For 13 crystals of space group Cm, the table gives band gaps. Everything in it was computed with LAK in VASP 6.6.1. Before these calculations, the structures had been relaxed with PBE, which is another method. The mean atomic mass column comes straight from the formula, not from the calculations.

| crystal | band gap (eV) | mean atomic mass (u) |
|---|---|---|
| Al4SbP3 | 1.32 | 40.3 |
| Al3Ga2As3P2 | 2.11 | 50.7 |
| ZnCdSn2O6 | 1.63 | 51.1 |
| Al3GaInAs3P2 | 2.14 | 55.2 |
| CuSn5O6 | 0.00 | 62.8 |
| Si3Ge13 | 0.81 | 64.3 |
| CdSn5O6 | 0.70 | 66.8 |
| Ge4Sn3C3 | 0.00 | 68.3 |
| Ga2In3As3N2 | 0.00 | 73.7 |
| TaNbN2 | 0.00 | 75.5 |
| AlGa5Sb5N | 0.00 | 83.2 |
| AlGa2InSb4 | 0.50 | 96.0 |
| GaInSb2 | 0.00 | 107.0 |

Split the table by whether the crystals contain phosphorus: the 3 that do average 1.86 eV in band gap, the others 0.36 eV. Crystals with a larger band gap mostly have a lower mean atomic mass, though not in every case. AlGa2InSb4 and CuSn5O6 go against it. The band gap of AlGa2InSb4 is larger than that of CuSn5O6 (0.50 eV and 0.00 eV), but the mean atomic mass of AlGa2InSb4 is higher: 96.0 u compared with 62.8 u. Bear in mind that some of these crystals exist only on paper, and calculations like these don't show which ones can be made.